Table of density, Fermi velocity, volume per atom and density of states near the Fermi level for crystals of two elements

This entry holds the density, Fermi velocity, volume per atom and density of states near the Fermi level of 11 crystals of two elements, as calculated with MS2 in VASP.

```
crystal    structure  density (g/cm³)  mean Fermi velocity (×10⁵ m/s)  volume per atom (Å³)  DOS within 0.2 eV of the Fermi level (states/eV per atom)
MnSi       CsCl type            6.524                            3.89                  10.6                                                       0.98
BePd       CsCl type            8.742                            5.97                  11.0                                                       0.39
ZnNi          P4/mmm            9.038                            7.19                  11.4                                                       0.32
BeAu       CsCl type           13.697                           13.34                  12.5                                                       0.23
TiSi       CsCl type            4.246                            2.59                  14.9                                                       1.41
NbS        NiAs type            6.622                            5.42                  15.7                                                       0.67
AuPt         WC type           20.506                            7.24                  15.9                                                       0.51
MoAs          I4_1md            8.905                            3.67                  15.9                                                       0.64
PtBi       NiAs type           14.929                            8.89                  22.5                                                       0.47
BiSb       NiAs type            8.758                            7.60                  31.4                                                       0.45
BiSb     zinc blende            6.366                            5.83                  43.1                                                       0.51
```

The density is highest for AuPt, with 20.506 g/cm³, and lowest for TiSi, with 4.246 g/cm³. Crystals with a higher density tend to have a higher Fermi velocity as well, though not in every case. The tendency does not hold for MoAs and BiSb (zinc blende). Although MoAs has the higher density, 8.905 g/cm³ compared with 6.366 g/cm³, its Fermi velocity of 3.67 ×10⁵ m/s is lower than the 5.83 ×10⁵ m/s of BiSb (zinc blende). Comparing ZnNi with BiSb (NiAs type) gives one more exception. The Fermi velocity of ZnNi is lower than that of BiSb (NiAs type) (7.19 ×10⁵ m/s and 7.60 ×10⁵ m/s), even though ZnNi has the higher density (9.038 g/cm³ and 8.758 g/cm³).